For 18 crystals of three elements, the density and maximum zone-centre phonon frequency without LO shift were calculated with MACE-MPA-0, using MACE 0.3.16. The results are gathered in the table below.

```
crystal	density (g/cm³)	max. phonon at Γ, no LO shift (cm⁻¹)
BaWSb2 (I4/mmm)	8.16	155.11
Au3Pd3Sb2 (R-3m)	12.79	156.93
Mn4TeSe3 (Pmm2)	5.78	174.10
SrSnSe3 (P6_3mc)	4.96	201.35
NiCu2Pt (F-43m)	12.31	201.42
Ca2AuN (Heusler)	6.04	214.01
Co2AgW (P4/mmm)	12.71	234.84
BeSnSe2 (R-3m)	5.81	244.04
TiVMn (Imma)	6.12	244.80
MnCr2S4 (spinel)	3.53	265.32
MgSeO (R3)	4.32	485.60
Ba2GeO4 (I4/mmm)	6.32	510.47
BaCu3O4 (Cmmm)	5.20	519.83
ZnCuO2 (P4/nmm)	5.16	559.78
Ru3WO8 (Cmmm)	7.59	605.71
GeTeO4 (Cmmm)	5.97	617.11
Nb4N2O (P-6m2)	7.61	775.34
ThP2C (R-3m)	7.61	990.87
```

For these crystals the density does not follow the maximum zone-centre phonon frequency without LO shift in any clear way. The mean maximum zone-centre phonon frequency without LO shift is 581.98 cm⁻¹ for the 7 crystals that contain oxygen, and 280.25 cm⁻¹ for those that do not. The maximum zone-centre phonon frequency without LO shift of ThP2C, 990.87 cm⁻¹, is the highest in the table, while that of BaWSb2, 155.11 cm⁻¹, is the lowest. BaWSb2 and Au3Pd3Sb2 have nearly the same maximum zone-centre phonon frequency without LO shift (155.11 cm⁻¹ and 156.93 cm⁻¹), but clearly different densities: 8.16 g/cm³ and 12.79 g/cm³.